Crystals of space group P6/mmm compared by formation energy, mean nearest-neighbour distance and basal-plane product of resistivity and mean free path

Calculated values of formation energy, mean nearest-neighbour distance and basal-plane product of resistivity and mean free path are tabulated for 6 crystals of space group P6/mmm. The method is PBEsol and the program VASP 6.6.1.

| crystal | formation energy (eV/atom) | mean nearest-neighbour distance (Å) | basal-plane product of resistivity and mean free path (×10⁻¹⁶ Ω m²) |
|---|---|---|---|
| Li2Ag | -0.152 | 2.6239 | 10.73 |
| VB2 | -0.797 | 1.9081 | 7.61 |
| NbGa2 | -0.167 | 2.6267 | 14.52 |
| NbAl2 | -0.228 | 2.6466 | 12.16 |
| YPt5 | -0.664 | 2.7191 | 12.37 |
| NbB2 | -0.794 | 2.0010 | 6.23 |

The basal-plane product of resistivity and mean free path and the mean nearest-neighbour distance tend to rise together. Compare VB2 with NbB2: the basal-plane product of resistivity and mean free path is 7.61 ×10⁻¹⁶ Ω m² and 6.23 ×10⁻¹⁶ Ω m² respectively, so VB2 has the larger basal-plane product of resistivity and mean free path, yet its mean nearest-neighbour distance is smaller (1.9081 Å against 2.0010 Å).